## Net spin moment per atom, density of states near the Fermi level and degree of spin polarisation near the Fermi level of crystals that contain oxygen

We calculated the net spin moment per atom, density of states near the Fermi level and degree of spin polarisation near the Fermi level of 10 crystals that contain oxygen with optB88-vdW in SIESTA. The table gives the values. Before these calculations, the structures were relaxed with r2SCAN. The mean atomic mass in the table was not a result of the calculations but followed from the formula of each crystal.

| crystal | mean atomic mass (u) | net moment per atom (μB) | DOS within 0.2 eV of the Fermi level (states/eV per atom) | degree of spin polarisation (%) |
|---|---|---|---|---|
| TiFeO3 (R3c) | 30 | 0.800 | 0.53 | 100.0 |
| NaLaRu2O6 (Imm2) | 46 | 0.327 | 0.63 | 16.5 |
| BaSrRu2O6 (Imm2) | 52 | 0.299 | 0.59 | 4.2 |
| NiBiO3 (R3m) | 63 | 0.051 | 0.39 | 19.7 |
| LiLaRu2O6 (Imm2) | 44 | 0.230 | 0.76 | 6.1 |
| MnPbO2 (Cmcm) | 74 | 0.765 | 0.16 | 52.0 |
| KLaRu2O6 (Imm2) | 48 | 0.354 | 0.53 | 14.3 |
| MnBiO3 (R3m) | 62 | 0.800 | 0.13 | 98.1 |
| BiFeO3 (R3m) | 63 | 0.881 | 0.73 | 58.4 |
| FePbO2 (Cmcm) | 74 | 0.585 | 0.82 | 74.3 |

The largest net spin moment per atom in the table was found for BiFeO3 (0.881 μB), the smallest net spin moment per atom for NiBiO3 (0.051 μB). On the whole, the net spin moment per atom was larger where the degree of spin polarisation near the Fermi level was higher, although the tendency was not strict. Against this tendency, NiBiO3 had a higher degree of spin polarisation near the Fermi level than BaSrRu2O6 (19.7 % against 4.2 %) but a net spin moment per atom that was smaller (0.051 μB against 0.299 μB). For LiLaRu2O6 0.230 μB, NaLaRu2O6 0.327 μB, KLaRu2O6 0.354 μB, which differed only in one element taken from further down the same group, the net spin moment per atom rose at each step.